Using PBEsol as implemented in VASP, the distance to the site's neighbours and substitution energy were calculated for 14 point defects in crystals that contain nitrogen. The results are shown below.

| crystal | crystal structure | defect | mean distance to neighbours (Å) | substitution energy (eV) |
|---|---|---|---|---|
| MgSnN2 | P-6m2 | O-doped, cell of 32 atoms | 2.209 | −3.7 |
| Zr4HfN5 | R-3m | O-doped, cell of 30 atoms | 2.347 | −1.4 |
| NaNO3 | R-3c | Mg-doped, cell of 40 atoms | 2.111 | −0.1 |
| LiRuN | P6_3mc | Os-doped, +1.6% biaxial strain in the (0001) plane, cell of 24 atoms | 1.898 | 0.7 |
| Ge2SiN4 | Imma | Al-doped, cell of 28 atoms | 1.986 | 1.2 |
| Ti2InN3 | P-3m1 | S-doped, cell of 24 atoms | 2.425 | 1.5 |
| ZrHfCN | P3m1 | Mo-doped, cell of 36 atoms | 2.225 | 2.0 |
| Al2PN | P3m1 | Ge-doped, cell of 36 atoms | 2.369 | 2.1 |
| In3AsPN | P3m1 | C-doped, cell of 24 atoms | 2.174 | 2.4 |
| Al2In4PN5 | Cm | Ge-doped, cell of 24 atoms | 1.968 | 2.6 |
| YSc2N3 | Pmmm | Mg-doped, cell of 24 atoms | 2.297 | 2.9 |
| InAlN2 | R3m | C-doped, cell of 28 atoms | 2.066 | 3.8 |
| AlGa4N5 | R3m | Cd-doped, cell of 40 atoms | 2.153 | 3.9 |
| Al2Ga3InN6 | Pm | Pb-doped, cell of 24 atoms | 2.217 | 5.7 |

Looking down the distance to the site's neighbours column, the largest value belongs to S-doped Ti2InN3 (2.425 Å) and the smallest to Os-doped LiRuN (1.898 Å). If we sort the crystals by distance to the site's neighbours, the substitution energy goes up and down without a clear pattern. An almost equal distance to the site's neighbours does not guarantee a similar substitution energy. O-doped MgSnN2 and Pb-doped Al2Ga3InN6 have distances to the site's neighbours of 2.209 Å and 2.217 Å, yet substitution energies of −3.7 eV and 5.7 eV.